This table lists 9 crystals that contain ruthenium. For each one it gives the bulk modulus, volume per atom and density. All values were calculated with PET-OMat-S in UPET 0.3.1.

| crystal | structure | bulk modulus (GPa) | volume per atom (Å³) | density (g/cm³) |
|---|---|---|---|---|
| RuMo3Si8 | Cmmm | 165.6 | 15.304 | 5.55 |
| NiIrRu2Si8 | P2/m | 162.1 | 14.932 | 6.28 |
| Y2Fe3Ru3Si4 | P2/m | 154.6 | 15.132 | 6.96 |
| Ti2IrRuSi4 | Pm | 170.9 | 14.190 | 7.33 |
| AlGaCo2Cu2Ru2 | P4mm | 172.8 | 12.512 | 9.02 |
| TiNbAl3PtRu4 | Amm2 | 202.8 | 14.567 | 9.36 |
| Al3PtRu2 | Cmmm | 194.6 | 13.766 | 9.61 |
| GaRu3 | Fm-3m | 232.0 | 14.191 | 10.91 |
| Ir3RuSn4 | R3 | 170.8 | 17.790 | 13.45 |

Which crystal has the highest density? That's Ir3RuSn4, at 13.45 g/cm³. The lowest belongs to RuMo3Si8, at 5.55 g/cm³. Put the density next to the bulk modulus. Mostly, when one goes up, so does the other. But look at Ir3RuSn4 and TiNbAl3PtRu4. Ir3RuSn4 has the higher density, 13.45 g/cm³ against 9.36 g/cm³. Yet its bulk modulus is lower: 170.8 GPa against 202.8 GPa.